# Calculated mean nearest-neighbour distance and density of crystals that contain gadolinium

For 12 crystals that contain gadolinium we ran PET-OMat-S calculations in UPET 0.3.1. The table shows the resulting mean nearest-neighbour distance and density. The mean atomic mass does not come out of the calculations but follows from the chemical formula.

```
crystal,mean atomic mass (u),mean nearest-neighbour distance (Å),density (g/cm³)
GdCo5 (P6/mmm),75.3,2.50,9.01
GdCdHgPt (F-43m),166.3,3.05,12.60
GdGa3O6 (R3),46.2,1.99,6.85
GdAgGe (P-62m),112.6,2.86,8.67
GdRu2 (cubic Laves),119.8,2.83,11.00
GdIr3 (Cu3Au type),183.5,2.88,18.02
GdZnSi (P-6m2),83.6,2.65,6.85
GdS (rock salt),94.7,2.80,7.15
GdMn2Sb2 (P-3m1),102.1,2.81,6.73
GdY (R-3m),123.1,3.58,6.27
GdScIr4 (F-43m),161.8,2.80,15.23
Gd2Ti2O7 (Fd-3m),47.5,2.05,6.43
```

- On the whole, a larger mean nearest-neighbour distance goes with a higher mean atomic mass in this table. Expect some exceptions.
- Not every pair follows this. For GdAgGe the mean nearest-neighbour distance is 2.86 Å and the mean atomic mass is 112.6 u. For GdScIr4 they are 2.80 Å and 161.8 u. So the larger mean nearest-neighbour distance here comes with the lower mean atomic mass.
- GdY is also an exception when compared with GdIr3. Its mean nearest-neighbour distance is larger, 3.58 Å compared with 2.88 Å, while its mean atomic mass is lower, 123.1 u compared with 183.5 u.